Calculated elastic constant C11, longitudinal speed of sound and volume per atom of crystals that contain tungsten

This table covers 19 crystals that contain tungsten. The columns give elastic constant C11, longitudinal speed of sound and volume per atom, calculated with PET-OMAD-S in UPET.

| crystal | C11 (GPa) | longitudinal speed of sound (km/s) | volume per atom (Å³) |
|---|---|---|---|
| W3MoN4 (P-6m2) | 527.7 | 5.9 | 10.05 |
| ZrW2MoN4 (P3m1) | 527.4 | 7.1 | 10.38 |
| Ta3W2C5 (I4/mmm) | 526.6 | 5.9 | 10.68 |
| VWN (P4/nmm) | 474.3 | 6.2 | 10.87 |
| HfTaWC3 (I4mm) | 499.1 | 5.8 | 11.07 |
| ZrTaWC3 (P3m1) | 495.8 | 6.5 | 11.19 |
| WMoSi2C4 (P3m1) | 340.0 | 7.0 | 11.46 |
| TiWC (P3m1) | 428.8 | 5.8 | 12.28 |
| K3W4O12 (Im-3m) | 491.3 | 7.3 | 12.42 |
| Ba2ZnWO6 (Fm-3m) | 184.2 | 5.2 | 13.27 |
| W3Si4 (I4/mmm) | 351.8 | 6.1 | 13.68 |
| NbAlWC (P6_3mc) | 284.9 | 5.8 | 13.70 |
| ZrWN (P4/nmm) | 288.4 | 4.6 | 13.96 |
| AlWPC (P3m1) | 256.5 | 5.5 | 15.25 |
| TaRuW2 (F-43m) | 392.7 | 4.9 | 15.59 |
| Ti4W5 (P-3m1) | 232.2 | 4.2 | 15.60 |
| TiW4 (R-3m) | 373.8 | 4.7 | 15.61 |
| TaWMo2 (Heusler) | 412.8 | 5.1 | 15.87 |
| NbW2 (I4/mmm) | 373.6 | 4.8 | 16.28 |

W3MoN4 has the highest elastic constant C11 in the table, 527.7 GPa. The lowest elastic constant C11 belongs to Ba2ZnWO6, with 184.2 GPa. Sorted by volume per atom, the crystals show a mostly falling elastic constant C11. A crystal with a larger volume per atom usually has a lower elastic constant C11. TaWMo2 does not follow this. Its volume per atom is larger than that of Ba2ZnWO6, 15.87 Å³ against 13.27 Å³. Yet its elastic constant C11 is higher: 412.8 GPa against 184.2 GPa. Ti4W5 and TiW4 almost match in volume per atom (15.60 Å³, 15.61 Å³). In elastic constant C11 they differ clearly (232.2 GPa, 373.8 GPa).